This table contains calculated values of formation energy and elastic constant C44 for 17 crystals that contain silicon. The calculations used LDA and were carried out in GPAW.

```
crystal	structure	formation energy (eV/atom)	C44 (GPa)
SiGe3	P-4m2	0.01	67.2
ZnSiP2	I-42d	-0.33	75.6
TiSi3Ge4	P-43m	0.25	22.3
HfPtSi	half-Heusler	-1.04	89.0
HfNiSi	half-Heusler	-0.88	97.8
SiSn	wurtzite	0.15	32.0
RuSi	CsCl type	-0.67	85.5
SiGe	wurtzite	0.03	46.0
TiBeSi	P6_3/mmc	-0.59	135.4
SiSn3O8	R-3	-2.14	106.7
TaBeSi	P6_3/mmc	-0.32	144.5
TaSi3Ge4	P-43m	0.43	28.9
MoSi2	P6_222	-0.55	151.4
NiSi2	fluorite	-0.46	78.9
TiSi4C5	R3m	-0.17	34.4
CoSi2	fluorite	-0.61	96.2
MoSiGe	I4mm	-0.39	177.5
```

Formation energy and elastic constant C44 tend to move in opposite directions in this table. The tendency does not hold for MoSiGe compared with HfPtSi. Although the formation energy of MoSiGe is higher (-0.39 eV/atom against -1.04 eV/atom), its elastic constant C44, 177.5 GPa, is higher than the 89.0 GPa of HfPtSi. The largest value of elastic constant C44 is found for MoSiGe, the smallest for TiSi3Ge4. The two values are 177.5 GPa and 22.3 GPa.